### A table of volume per atom, density and band gap for crystals that contain boron

What follows is a table of 16 crystals that contain boron together with their volume per atom, density and band gap. The values are not measured but calculated, using TPSS as implemented in VASP. Of the quantities in the table, only the mean atomic mass is not a calculated result, being given by the formula of each crystal.

| crystal | structure | volume per atom (Å³) | density (g/cm³) | band gap (eV) | mean atomic mass (u) |
|---|---|---|---|---|---|
| B2PN | R3m | 8.862 | 3.12 | 0.324 | 16.65 |
| AlBN2 | R3m | 8.295 | 3.29 | 3.179 | 16.45 |
| BN | wurtzite | 5.972 | 3.45 | 5.231 | 12.41 |
| YB6 | Pm-3m | 9.780 | 3.73 | 0.000 | 21.97 |
| Ti3AlB | Pm-3m | 15.356 | 3.92 | 0.000 | 36.28 |
| GaBPN | P3m1 | 11.920 | 4.37 | 0.489 | 31.38 |
| YB2C2 | P4/mbm | 10.165 | 4.40 | 0.000 | 26.91 |
| GaBSbAs | Pmm2 | 20.834 | 5.52 | 0.000 | 69.30 |
| Al2In3BN6 | P31m | 12.211 | 5.59 | 0.682 | 41.11 |
| B6Sb5P | P3m1 | 17.206 | 5.67 | 0.496 | 58.72 |
| GaBSb2 | R3m | 23.625 | 5.69 | 0.000 | 81.01 |
| ZrB | rock salt | 14.676 | 5.77 | 0.000 | 51.02 |
| AlIn3B2N6 | P31m | 11.371 | 5.81 | 0.646 | 39.76 |
| LuYB4C4 | P4/m | 9.713 | 6.07 | 0.000 | 35.52 |
| Y3Ni13B2 | P6/mmm | 12.503 | 7.76 | 0.000 | 58.41 |
| TaB | rock salt | 12.031 | 13.23 | 0.000 | 95.88 |

Comparing the density with the mean atomic mass, one finds that the two mostly rise together, a higher density going with a higher mean atomic mass in most of the table. The tendency does not hold everywhere. Compared with GaBSbAs, LuYB4C4 has the higher density (6.07 g/cm³ against 5.52 g/cm³) but a mean atomic mass that is lower, 35.52 u against 69.30 u. Density is the ratio of mean atomic mass to volume per atom, and in the comparison of GaBSbAs with LuYB4C4 the denominator decides the matter. Each atom of GaBSbAs occupies 20.834 Å³, against 9.713 Å³ in LuYB4C4, which more than offsets the greater mass of the atoms of GaBSbAs. The comparison of AlIn3B2N6 with B6Sb5P also runs against the trend. With a density of 5.81 g/cm³, AlIn3B2N6 exceeds the 5.67 g/cm³ of B6Sb5P and thus has the higher density, but its mean atomic mass (39.76 u) is lower than the value of 58.72 u obtained for B6Sb5P. Of the crystals listed, TaB has the highest density, 13.23 g/cm³, and B2PN the lowest, at 3.12 g/cm³. Although the density of Al2In3BN6 (5.59 g/cm³) is close to that of GaBSb2 (5.69 g/cm³), the two are clearly apart in mean atomic mass, with 41.11 u against 81.01 u.